**Crystals of three elements: effective electron masses**

The values in the table are not measured but calculated: effective electron masses for 9 crystals of three elements, obtained with r2SCAN in the unnamed plane-wave code. The mean atomic mass is taken from the formula, not computed in the calculations.

```
crystal      structure  mean atomic mass (u)  electron mass (mₑ)
Mg4TeS3             Pm                    40               0.261
Ba2In2O5          Ima2                    65               0.275
Si3Ge3N8            C2                    30               0.367
VFeP      half-Heusler                    46               0.456
Hf3Ge3N8            Cc                    62               0.528
Lu2Zr2O7         Fd-3m                    59               0.599
Li2SeO4         P2_1/c                    22               0.721
BaTiO3            Amm2                    47               0.827
ZrZnO3             R-3                    41               1.979
```

The mean atomic mass does not follow the effective electron mass in any clear way for these crystals. Averaged over the 5 crystals that contain oxygen, the effective electron mass is 0.880 mₑ, against 0.403 mₑ for the remaining crystals.